The following table gives calculated values for the density, volume per atom, lattice parameter b and lattice parameter c of 8 crystals of space group Pna2_1 that contain nitrogen. All values come from PBE calculations performed in GPAW.

```
crystal  density (g/cm³)  volume per atom (Å³)  b (Å)   c (Å)
ScAlN2             3.361                 12.35   6.80  5.0160
ZnSnN2             6.360                 13.84   6.80  5.5278
InAlN2             5.402                 13.05   6.70  5.4114
MgGeN2             4.272                 12.14   6.67  5.2341
MgSiN2             3.063                 10.90   6.51  5.0375
ZnGeN2             5.853                 11.78   6.50  5.2537
ZnSiN2             4.760                 10.60   6.31  5.0766
BeSiN2             3.156                  8.56   5.79  4.7163
```

At the upper end of the range of volumes per atom stands ZnSnN2 with 13.84 Å³, and at the lower end BeSiN2 with 8.56 Å³. As a rule, those crystals whose lattice parameter b is larger also have a volume per atom that is larger. Not every crystal fits. ScAlN2 has a larger lattice parameter b than InAlN2 (6.80 Å against 6.70 Å), but a smaller volume per atom (12.35 Å³ against 13.05 Å³). Those 3 crystals in the table that contain silicon average 10.02 Å³ in volume per atom, while the others average 12.63 Å³. Descending one group of the periodic table, as in ZnSiN2 10.60 Å³, ZnGeN2 11.78 Å³, ZnSnN2 13.84 Å³, the volume per atom rises steadily.